For 6 crystals of space group R3m that contain phosphorus, the effective hole mass and band gap were calculated with PBE using SIESTA 5.4.2, and the results are collected in the table below. Prior to these calculations, the crystal structures were relaxed with PBEsol. It should be kept in mind that the mean atomic mass follows from the formula and is therefore not an outcome of the calculations.

| crystal | hole mass (mₑ) | band gap (eV) | mean atomic mass (u) |
|---|---|---|---|
| Al3In2As3P2 | 0.244 | 1.10 | 60 |
| GaIn6P7 | 0.158 | 0.65 | 70 |
| Al2In3P5 | 0.253 | 1.26 | 55 |
| Al6GaP7 | 0.348 | 1.47 | 32 |
| Al2GaIn4P7 | 0.241 | 0.99 | 57 |
| Ga4InAs2P3 | 0.165 | 0.93 | 64 |

The largest effective hole mass in the table belongs to Al6GaP7, at 0.348 mₑ, while the smallest is that of GaIn6P7, at 0.158 mₑ. The ordering of the crystals by band gap coincides with their ordering by effective hole mass, without exception.